Using PET-MAD-S 1.6 in UPET, we calculated the distance to the site's neighbours and change in volume per atom of 14 point defects in crystals that contain oxygen, and the results are collected in the table below.

```
crystal     crystal structure                      defect  mean distance to neighbours (Å)  change in volume (%)
Si3GeO8                  P2/m                     16.7% B                             1.95                   1.8
ZrO2                 I4_1/amd                       25% F                             2.19                   0.4
CsGaRe2O6              P4/mmm  Sb-doped, cell of 30 atoms                             2.20                   4.4
TiRu2WO8                 Cmm2                     12.5% F                             2.16                   2.8
ReO3                ReO3 type  Nb-doped, cell of 32 atoms                             1.93                   1.4
BaTiO3                   P4mm                      25% Sr                             2.80                  -2.0
Ba2SrHf3O9               Cmmm                     5.56% F                             2.18                   0.4
MgZn4O5                 I-4m2                      25% Al                             1.84                  -0.6
HfTiO4                   Pmma                      25% Pd                             2.02                   0.6
Ga2O3                    R-3c                      25% Zr                             2.15                  15.6
Ba2LiOsO6               Fm-3m  Bi-doped, cell of 40 atoms                             2.10                   3.0
SrTiO3       cubic perovskite  Ba-doped, cell of 40 atoms                             2.81                   0.9
LaCuSO                 P4/nmm                    12.5% As                             2.41                   0.7
IrO2                   rutile                     3.12% C                             1.94                   0.2
```

Ba-doped SrTiO3 has the largest distance to the site's neighbours in the table, 2.81 Å, and MgZn4O5 with 25% Al the smallest distance to the site's neighbours, 1.84 Å. There is no obvious pattern linking the distance to the site's neighbours to the change in volume per atom in this set. Averaged over the 4 crystals that contain titanium, the distance to the site's neighbours is 2.45 Å. For the others, it is 2.09 Å. A similar distance to the site's neighbours need not mean a similar change in volume per atom. Ba2SrHf3O9 with 5.56% F and Ga2O3 with 25% Zr are all but level on distance to the site's neighbours, at 2.18 Å and 2.15 Å, but their change in volume per atom comes to 0.4 % and 15.6 % respectively.